Listed below are 7 point defects in crystals that contain cobalt with their density of states near the Fermi level and maximum atomic spin moment, all calculated with PBE in VASP.

```
crystal    crystal structure                                                                  defect  DOS within 0.4 eV of the Fermi level (states/eV per atom)  max. spin moment of an atom (μB)
Co8Si3Ge                  Pm                                        O interstitial, cell of 25 atoms                                                      0.893                              0.96
Ti3Co20B6              Fm-3m                                       Ti interstitial, cell of 30 atoms                                                      0.970                              0.97
CoPdO2                  R-3m                                              Fe-doped, cell of 28 atoms                                                      0.433                              1.03
CoIr                    R-3m  Ir vacancy, −1.5% biaxial strain in the (0001) plane, cell of 31 atoms                                                      1.430                              1.65
Co2Cu                 I4/mmm                                            Cu vacancy, cell of 26 atoms                                                      1.040                              1.66
Co23B6                 Fm-3m                                        B interstitial, cell of 30 atoms                                                      1.083                              1.91
Al3FeCo4               Im-3m                                              Mo-doped, cell of 32 atoms                                                      0.494                              2.72
```

Mo-doped Al3FeCo4 has the largest maximum atomic spin moment in the table, at 2.72 μB, and the O interstitial in Co8Si3Ge the smallest, at 0.96 μB. No clear relation between maximum atomic spin moment and density of states near the Fermi level appears in this table.